Films with (001) faces: calculated band gap, electron affinity and ionisation energy

Calculations were carried out with GPAW 26.7.0 at the r2SCAN level for 12 films with (001) faces. The band gap, electron affinity and ionisation energy obtained are listed below. The crystal structures had been relaxed beforehand with PBE.

| crystal | crystal structure | film | band gap (eV) | electron affinity (eV) | ionisation energy (eV) |
|---|---|---|---|---|---|
| ScN(001) | rock salt | 4.5 Å | 0.915 | 2.59 | 3.5 |
| SnSe(001) | rock salt | 12.0 Å | 0.712 | 3.57 | 4.3 |
| Si(001) | diamond | 13.7 Å, H-capped | 1.244 | 3.83 | 5.1 |
| Mg3Si3Se2O7(001) | – | 7 Å, Se at the surface | 1.460 | 3.72 | 5.2 |
| CdSe2(001) | Pa-3 | 13.5 Å | 0.997 | 4.24 | 5.2 |
| BiS2(001) | C2/m | 22.0 Å | 1.433 | 3.82 | 5.3 |
| CsGaS2(001) | C2/c | 16.6 Å | 3.102 | 2.38 | 5.5 |
| AgBr(001) | rock salt | 8.8 Å | 1.459 | 4.25 | 5.7 |
| HfCdO3(001) | C2/m | 14.1 Å | 3.077 | 3.33 | 6.4 |
| SiO2(001) | rutile | 8.1 Å | 3.304 | 3.89 | 7.2 |
| TiO2(001) | P4_2/mnm | 5.9 Å | 3.097 | 4.11 | 7.2 |
| GeO2(001) | P4_12_12 | 11.0 Å | 2.563 | 5.94 | 8.5 |

Where the ionisation energy is higher, the band gap is mostly larger too. A departure from this tendency is seen for GeO2(001) and CsGaS2(001). Although the ionisation energy of GeO2(001) (8.5 eV) is higher than that of CsGaS2(001) (5.5 eV), its band gap is smaller, at 2.563 eV against 3.102 eV. The highest ionisation energy in the table is found for GeO2(001) (8.5 eV), and the lowest for ScN(001) (3.5 eV). A mean ionisation energy of 6.9 eV is obtained for the 5 crystals that contain oxygen, compared with 4.9 eV for the rest.